# Computed mean nearest-neighbour distance, Poisson's ratio and shear modulus of crystals of space group Immm

For 6 crystals of space group Immm we computed the mean nearest-neighbour distance, Poisson's ratio and shear modulus at the GFN1-xTB level in tblite 0.8.0. The results are given in the following table.

```
crystal,mean nearest-neighbour distance (Å),Poisson's ratio,shear modulus (GPa)
Ag3BrCl2,2.78,0.4389,7
Cu3BrCl2,2.54,0.3623,24
Ti3CN2,2.11,0.2943,118
Hf2Ti5N7,2.09,0.2885,106
Ti2VC3,2.08,0.2875,129
TiV2C3,2.06,0.2789,124
```

The mean nearest-neighbour distance is largest for Ag3BrCl2 (2.78 Å) and smallest for TiV2C3 (2.06 Å). Sorting the crystals by mean nearest-neighbour distance gives exactly the same order as sorting them by Poisson's ratio, with no exceptions.